Summary of surface energy and mean nearest-neighbour distance in films with (010) faces

This table covers 11 films with (010) faces. Their surface energy and mean nearest-neighbour distance were calculated in MACE 0.3.16 at the MACE-MPA-0 level.

| crystal | crystal structure | film | surface energy (J/m²) | mean nearest-neighbour distance (Å) |
|---|---|---|---|---|
| BaScGa8(010) | C2/m | 4.6 Å | 0.583 | 2.683 |
| AlIn2Sb2P(010) | Imm2 | 11.0 Å | 0.473 | 2.625 |
| CdSb(010) | Pbca | 4.1 Å | 0.255 | 2.866 |
| FeNiB2(010) | Amm2 | 8.8 Å | 2.646 | 1.931 |
| ZrPtSi2(010) | Pmn2_1 | 11.5 Å | 1.718 | 2.551 |
| VBiN2F2(010) | Cmmm | 3.8 Å | 0.350 | 1.985 |
| Pb6Se5S(010) | C2/m | 13.1 Å | 0.237 | 2.893 |
| FeCoB2(010) | Amm2 | 4.3 Å | 2.743 | 1.938 |
| Li2CuO2(010) | Immm | 7.4 Å | 0.669 | 1.943 |
| Al2GaIn2As5(010) | Cm | 4.1 Å | 0.483 | 2.472 |
| MgHf2O5(010) | Cmcm | 10.3 Å | 1.542 | 1.994 |

Broadly, a larger mean nearest-neighbour distance goes with a lower surface energy in this set. Compare BaScGa8(010) and VBiN2F2(010): BaScGa8(010) has the larger mean nearest-neighbour distance, 2.683 Å against 1.985 Å, yet its surface energy of 0.583 J/m² is higher than the 0.350 J/m² found for VBiN2F2(010). Here too the tendency fails, for ZrPtSi2(010) and Li2CuO2(010). ZrPtSi2(010) has the larger mean nearest-neighbour distance (2.551 Å against 1.943 Å), and still its surface energy is higher (1.718 J/m² against 0.669 J/m² for Li2CuO2(010)). Compare FeCoB2(010) and Li2CuO2(010). Their mean nearest-neighbour distances are close, 1.938 Å and 1.943 Å, yet their surface energies are 2.743 J/m² and 0.669 J/m². The largest mean nearest-neighbour distance in the table belongs to Pb6Se5S(010) (2.893 Å), the smallest to FeNiB2(010) (1.931 Å).